**Results for crystals with the zinc-blende structure: Poisson's ratio, lattice parameter a, density and estimated Vickers hardness**

We calculated the Poisson's ratio, lattice parameter a, density and estimated Vickers hardness of 6 crystals with the zinc-blende structure with optB88-vdW, running SIESTA 5.4.2, and the values are set out in the table below.

| crystal | Poisson's ratio | a (Å) | density (g/cm³) | estimated Vickers hardness (GPa) |
|---|---|---|---|---|
| AlN | 0.24 | 4.41 | 3.16 | 18 |
| GaN | 0.25 | 4.56 | 5.85 | 14 |
| AlSb | 0.25 | 6.26 | 4.03 | 4 |
| InP | 0.28 | 5.99 | 4.51 | 5 |
| InAs | 0.29 | 6.20 | 5.26 | 4 |
| InN | 0.31 | 5.07 | 6.55 | 8 |

Where the estimated Vickers hardness was higher, the lattice parameter a was mostly smaller.